**Minimum direct gaps across crystals of space group P3m1, calculated values**

For 11 crystals of space group P3m1 I calculated the minimum direct gaps with HSE06 in VASP. The results are in the table that follows. The crystal structures were relaxed beforehand with PBE. I derived the mean atomic mass from each formula. It is not an output of the calculations. Calculations of this kind cannot tell me whether every crystal here can be made, and some are known only on paper.

| crystal | minimum direct gap (eV) | mean atomic mass (u) |
|---|---|---|
| Si5Ge6Sn | 0.3 | 57.9 |
| Ba2TeO | 2.0 | 104.6 |
| ScAlAs2 | 2.4 | 55.4 |
| ZnSn2SeS2 | 2.5 | 74.3 |
| YGaO3 | 2.7 | 41.3 |
| LuBiO3 | 3.0 | 86.4 |
| Y2Al5BN8 | 3.2 | 27.2 |
| Si4SnC5 | 3.3 | 29.1 |
| SrCeO3 | 3.5 | 55.1 |
| ScAlInN3 | 3.5 | 38.1 |
| Si3SnC4 | 3.6 | 31.4 |

No crystal in the table exceeds Si3SnC4 in minimum direct gap (3.6 eV), and none falls below Si5Ge6Sn (0.3 eV). Crystals with a larger minimum direct gap tend to have a lower mean atomic mass, though not in every case. One exception is LuBiO3: its minimum direct gap is larger than that of ScAlAs2 (3.0 eV against 2.4 eV), yet its mean atomic mass is higher (86.4 u against 55.4 u).